A survey of surface energy and mean nearest-neighbour distance in films that contain niobium

Listed below are 6 films that contain niobium together with their surface energy and mean nearest-neighbour distance, as calculated with PET-OMAD-S in UPET.

| crystal | crystal structure | film | surface energy (J/m²) | mean nearest-neighbour distance (Å) |
|---|---|---|---|---|
| NbTe2(010) | C2/m | 3.6 Å | 0.625 | 2.666 |
| TaNbP2(11-20) | P-6m2 | 4.9 Å | 2.357 | 2.475 |
| NbGe2(0001) | P6_222 | 11.3 Å | 1.668 | 2.626 |
| HfNbAlC(10-10) | P-3m1 | 13.9 Å | 2.575 | 2.332 |
| TaNbSb2(010) | Imm2 | 11.1 Å | 1.827 | 2.748 |
| NbPdSi(001) | Pnma | 14.8 Å | 2.336 | 2.492 |

On the whole, the surface energy is lower in crystals whose mean nearest-neighbour distance is larger, although not in every case. A counterexample is provided by TaNbSb2(010) and NbTe2(010). With a mean nearest-neighbour distance of 2.748 Å, TaNbSb2(010) lies above NbTe2(010) at 2.666 Å, but its surface energy, at 1.827 J/m², is higher than the 0.625 J/m² found for NbTe2(010).